The table summarizes the ionisation energy and band gap computed for 10 films with (10-10) faces, using the PW91 method as implemented in GPAW. All calculations were carried out on structures previously relaxed with PBEsol.

| crystal | crystal structure | film | ionisation energy (eV) | band gap (eV) |
|---|---|---|---|---|
| NaSrAs(10-10) | P-62m | 6.7 Å | 2.9 | 0.30 |
| GaSb(10-10) | wurtzite | 14.9 Å | 4.5 | 0.43 |
| InSb(10-10) | wurtzite | 15.9 Å | 4.4 | 0.45 |
| Al2Ga3InSb6(10-10) | P31m | 6.6 Å | 4.9 | 0.55 |
| AlIn5N6(10-10) | P31m | 15.6 Å | 5.4 | 0.58 |
| ZnO(10-10) | wurtzite | 8.4 Å | 5.9 | 1.08 |
| Al5GaN6(10-10) | P31m | 14.1 Å | 5.9 | 3.01 |
| SiO2(10-10) | P3_121 | 10.0 Å | 8.0 | 3.95 |
| BeO(10-10) | wurtzite | 11.7 Å | 7.1 | 5.69 |
| LuF3(10-10) | P-3m1 | 16.5 Å | 8.5 | 6.56 |

Among the crystals listed, LuF3(10-10) exhibits the highest ionisation energy, at 8.5 eV, while NaSrAs(10-10) exhibits the lowest, at 2.9 eV. In most cases, the band gap is larger where the ionisation energy is higher. This tendency is not followed by GaSb(10-10) and InSb(10-10). Although the ionisation energy of GaSb(10-10) is higher (4.5 eV against 4.4 eV), its band gap of 0.43 eV is smaller than the 0.45 eV of InSb(10-10). For the 3 crystals that contain oxygen, the ionisation energy averages 7.0 eV, against 5.2 eV for all other entries.